Here are 19 films with (100) faces. Their density of states near the Fermi level and work function were calculated with LDA in CP2K. Relaxation was done separately, with PBEsol.

```
crystal         crystal structure                     film  DOS within 0.2 eV of the Fermi level (states/eV per atom)  work function (eV)
Zr2Si(100)                 I4/mcm                    6.6 Å                                                       0.90                 3.0
ZrTiSi2(100)               Pmn2_1                    9.2 Å                                                       0.54                 3.9
Zr3Ga2(100)                P4/mbm                    7.3 Å                                                       1.42                 4.0
TiGe2(100)                   Fddd                    5.0 Å                                                       0.71                 4.0
Al6In(100)                      –  14 Å, Al at the surface                                                       0.42                 4.1
Al6Cu(100)                   C2/m                    5.6 Å                                                       0.51                 4.4
Al2Cu(100)                   C2/m                    4.0 Å                                                       0.44                 4.4
TiSi2(100)                   Cmcm                    7.0 Å                                                       0.58                 4.5
SiGe2C(100)                Pmn2_1                    9.3 Å                                                       0.26                 4.5
Si3GeC2(100)                I-4m2                    8.2 Å                                                       0.18                 4.6
Si3Ge2C(100)                I-4m2                    7.2 Å                                                       0.24                 4.7
Ni4BiAs3(100)                Imm2                    9.2 Å                                                       0.47                 4.8
CoNiSi4(100)                 Pmmn                    3.8 Å                                                       0.44                 4.8
CuAg2Sn(100)               Pmn2_1                    9.2 Å                                                       0.26                 4.8
Fe2As3P(100)                    –   10 Å, P at the surface                                                       0.51                 5.0
VCo2MoSi2(100)             Pmn2_1                    7.1 Å                                                       1.06                 5.0
MoGe2(100)                   Pnma                    9.5 Å                                                       0.58                 5.0
Al3InAs4(100)              I4/mmm                    5.4 Å                                                       0.46                 5.1
VO2(100)                        –   11 Å, O at the surface                                                       0.52                 6.2
```

The highest density of states near the Fermi level belongs to Zr3Ga2(100) (1.42 states/eV per atom) and the lowest to Si3GeC2(100) (0.18 states/eV per atom). I see no consistent link between the work function and the density of states near the Fermi level in these data.

Split the table: the 3 crystals that contain zirconium average 0.95 states/eV per atom in density of states near the Fermi level, the others 0.48 states/eV per atom. Similar work function does not mean similar density of states near the Fermi level: VCo2MoSi2(100) and Al3InAs4(100) have 5.0 eV and 5.1 eV, but 1.06 states/eV per atom and 0.46 states/eV per atom.